Calculated longitudinal speed of sound, effective hole mass, volume per atom and maximum zone-centre phonon frequency without LO shift for 9 crystals of space group R3m are given in the table. The calculations used LDA as implemented in VASP.

| crystal | longitudinal speed of sound (km/s) | hole mass (mₑ) | volume per atom (Å³) | max. phonon at Γ, no LO shift (cm⁻¹) |
|---|---|---|---|---|
| AlIn4As2P3 | 4.8 | 0.1 | 24.8 | 377 |
| AlGa4As3P2 | 5.6 | 0.2 | 21.2 | 441 |
| Zn3CdSe3S | 4.4 | 0.2 | 22.2 | 292 |
| Zn5TeSe4 | 4.4 | 0.2 | 22.7 | 246 |
| Be3CdSe3S | 5.3 | 0.5 | 18.3 | 545 |
| Al3Ga2As5 | 5.5 | 0.2 | 22.3 | 382 |
| Hf2AgIrSn2 | 4.4 | 0.4 | 20.7 | 192 |
| MgHgS2 | 4.1 | 0.3 | 23.3 | 341 |
| ZnSiN2 | 8.2 | 0.6 | 10.2 | 1011 |

MgHgS2 shows the lowest longitudinal speed of sound (4.1 km/s), and ZnSiN2 the highest (8.2 km/s). Crystals with a higher longitudinal speed of sound tend to have a higher maximum zone-centre phonon frequency without LO shift as well, although the trend is not strict. One departure from the trend: Zn5TeSe4 has a higher longitudinal speed of sound than MgHgS2 (4.4 km/s versus 4.1 km/s), while its maximum zone-centre phonon frequency without LO shift is lower (246 cm⁻¹ versus 341 cm⁻¹).